Here we have 9 crystals that contain nickel, and for each of them the shear modulus and elastic constant C44 as calculated with SevenNet-l3i5. The calculations were run in SevenNet.

```
crystal             shear modulus (GPa)  C44 (GPa)
FeNi2 (I4/mmm)                     61.9      115.5
MnNi3 (Cu3Au type)                 70.0      100.5
Mn3Ni3GeP2 (P-6)                   59.9       71.6
ZrNi3 (Cu3Au type)                 60.7       69.5
MnFe2Ni9 (P-3m1)                   79.7       69.2
NiPt2Sn (P4/mmm)                   50.6       52.5
NiPtSi (P6_3/mmc)                  51.4       45.1
Mn2Ni4HgSi (R-3m)                  24.3       22.8
Sr2NiCuSb2 (P-6m2)                 22.9       21.9
```

There is a tendency here: where the shear modulus is higher, the elastic constant C44 is mostly higher as well. MnFe2Ni9 does not fit this tendency: its shear modulus is higher than that of FeNi2 (79.7 GPa against 61.9 GPa), yet its elastic constant C44 is lower (69.2 GPa against 115.5 GPa). By shear modulus alone, FeNi2 (61.9 GPa) and ZrNi3 (60.7 GPa) are hard to tell apart. Their elastic constants C44, 115.5 GPa and 69.5 GPa, are clearly different.